Calculations with PBE in Quantum ESPRESSO give the effective electron mass, minimum direct gap, formation energy and effective hole mass for each of the 12 crystals that contain yttrium in the table.

| crystal | structure | electron mass (mₑ) | minimum direct gap (eV) | formation energy (eV/atom) | hole mass (mₑ) |
|---|---|---|---|---|---|
| Y2SO2 | P-3m1 | 0.7 | 3.4 | -3.21 | 1.041 |
| NaYSe2 | R-3m | 0.5 | 2.8 | -1.72 | 0.440 |
| Y2GaInO6 | P-6m2 | 0.4 | 2.5 | -2.60 | 1.227 |
| La2Y2N3F3 | Pm | 0.6 | 2.4 | -2.45 | 1.208 |
| YSc4Al2InN8 | Cm | 0.4 | 2.4 | -1.26 | 2.549 |
| YAl2InO6 | R32 | 0.3 | 2.2 | -2.69 | 0.759 |
| Y2Al3BN6 | P3m1 | 0.3 | 1.8 | -0.94 | 0.948 |
| YGaBN3 | P3m1 | 0.2 | 1.3 | -0.37 | 0.616 |
| Y2Sc2Al3N7 | R-3m | 0.3 | 1.3 | -1.38 | 0.417 |
| Ba2YCu5S6 | C2/m | 0.6 | 1.1 | -1.12 | 0.746 |
| YIn4N5 | I4/m | 0.1 | 0.7 | -0.11 | 0.575 |
| YSc2GaN4 | P4/mmm | 0.2 | 0.3 | -1.30 | 0.335 |

On the whole, the formation energy and the minimum direct gap move in opposite directions: where the formation energy is higher, the minimum direct gap is mostly smaller. The trend does not hold for YGaBN3 and YSc2GaN4. Although YGaBN3 has the higher formation energy, -0.37 eV/atom compared with -1.30 eV/atom, its minimum direct gap of 1.3 eV is larger than that of YSc2GaN4, 0.3 eV. The formation energy ranges from -3.21 eV/atom for Y2SO2 to -0.11 eV/atom for YIn4N5.